## Volume per atom and net spin moment per atom of crystals of space group C2/m

Here we turn to 14 crystals of space group C2/m. Their volume per atom and net spin moment per atom, as calculated with PBE in Quantum ESPRESSO, are listed in the table that follows.

```
crystal,volume per atom (Å³),net moment per atom (μB)
RbLaMn4As4,21.401,0.00
ScMnAu4,17.822,0.65
Sr2RuPbO6,13.726,0.20
Ni2Au,13.444,0.38
NiPd,13.259,0.54
Sr2HfRuO6,13.147,0.20
HfIrMo2O8,11.736,0.24
Fe3Ni2,11.467,1.82
CoCu,11.394,0.82
Ti3NbO8,11.044,0.04
CdCo2O3,10.713,0.00
Na2VNiO4,10.531,0.37
NaLiNi2O4,9.563,0.25
FeNiO2,9.547,0.00
```

In the table, RbLaMn4As4 has the largest volume per atom and FeNiO2 the smallest, with values of 21.401 Å³ and 9.547 Å³ respectively. Setting the net spin moment per atom beside the volume per atom, we see no recognizable trend in the values of this table. Averaging over the 8 crystals that contain oxygen, we obtain a volume per atom of 11.251 Å³, whereas the rest of the table gives 14.798 Å³.

The volumes obtained with PBE generally lie slightly above the measured values, and the densities therefore slightly below.